### Results for crystals that contain lead: volume per atom and minimum optical phonon frequency

For 14 crystals that contain lead we calculated the volume per atom and minimum optical phonon frequency with PET-OMAD-S in UPET 0.3.1, and the results are in the table below.

```json
[
  {"crystal": "Au3Pb (Cu3Au type)", "volume per atom (Å³)": 19.6, "min. optical phonon at Γ (cm⁻¹)": 43.4},
  {"crystal": "Ge5SnPb4 (I-4)", "volume per atom (Å³)": 31.0, "min. optical phonon at Γ (cm⁻¹)": 31.2},
  {"crystal": "AuPdPb8 (C222)", "volume per atom (Å³)": 27.8, "min. optical phonon at Γ (cm⁻¹)": 24.9},
  {"crystal": "AuRhPb4 (I422)", "volume per atom (Å³)": 23.4, "min. optical phonon at Γ (cm⁻¹)": 41.5},
  {"crystal": "Au2Pb (cubic Laves)", "volume per atom (Å³)": 20.9, "min. optical phonon at Γ (cm⁻¹)": -33.6},
  {"crystal": "SiGe2PbN4 (I-4)", "volume per atom (Å³)": 13.3, "min. optical phonon at Γ (cm⁻¹)": -232.7},
  {"crystal": "Ca3PbO (Pm-3m)", "volume per atom (Å³)": 22.1, "min. optical phonon at Γ (cm⁻¹)": 103.6},
  {"crystal": "Sn5Pb5Te4S6 (Cm)", "volume per atom (Å³)": 27.9, "min. optical phonon at Γ (cm⁻¹)": 18.8},
  {"crystal": "AgSn2Pb2 (Ccc2)", "volume per atom (Å³)": 26.6, "min. optical phonon at Γ (cm⁻¹)": 17.1},
  {"crystal": "SiGePbC (P3m1)", "volume per atom (Å³)": 19.7, "min. optical phonon at Γ (cm⁻¹)": 48.3},
  {"crystal": "Ge7Pb3C2 (Cm)", "volume per atom (Å³)": 22.4, "min. optical phonon at Γ (cm⁻¹)": 11.6},
  {"crystal": "GaIr2Pb (P-6m2)", "volume per atom (Å³)": 18.5, "min. optical phonon at Γ (cm⁻¹)": 102.1},
  {"crystal": "Pt3Pb (Cu3Au type)", "volume per atom (Å³)": 16.8, "min. optical phonon at Γ (cm⁻¹)": 83.4},
  {"crystal": "Zn2Pb2TeSe3 (Pm)", "volume per atom (Å³)": 28.0, "min. optical phonon at Γ (cm⁻¹)": 30.5}
]
```

Of all crystals in the table, Ge5SnPb4 has the largest volume per atom (31.0 Å³) and SiGe2PbN4 the smallest volume per atom (13.3 Å³). The volume per atom and the minimum optical phonon frequency show no obvious trend against each other in this set.

The table lists imaginary phonon frequencies as negative values. Any of those means this form of the structure is not stable.